Crystals that contain tin: volume per atom and density of states near the Fermi level

This table lists the volume per atom and density of states near the Fermi level of 15 crystals that contain tin. We calculate all values with rev-vdW-DF2 in Quantum ESPRESSO.

```
crystal      structure  volume per atom (Å³)  DOS within 0.2 eV of the Fermi level (states/eV per atom)
CoSnH3            Cmcm                  10.5                                                       0.43
HfCu2SnO4           Cm                  13.6                                                       0.19
SnC               P3m1                  16.7                                                       0.23
Si2SnC             R3m                  17.1                                                       0.30
InCuSn            I4mm                  20.9                                                       0.45
In4SnC2            R3m                  21.5                                                       0.30
Cu2SnPbSe5        P3m1                  22.4                                                       0.64
GeSnI2O2          P4mm                  22.5                                                       0.38
ReSnSe4          P-6m2                  23.0                                                       0.57
MoSnSe4          P-6m2                  23.1                                                       0.33
TiSnSe4           P2/m                  24.3                                                       0.32
TaSnTe2S2        P-6m2                  24.6                                                       0.56
Cd3SnTe2Se2       P4mm                  26.4                                                       0.28
CdSnSe2           P4mm                  27.0                                                       0.22
MgSnTeSe         P-6m2                  35.7                                                       0.58
```

The volume per atom and the density of states near the Fermi level show no clear relation in this table. For the 3 crystals that contain carbon, the density of states near the Fermi level averages 0.28 states/eV per atom, compared with 0.41 states/eV per atom for the rest.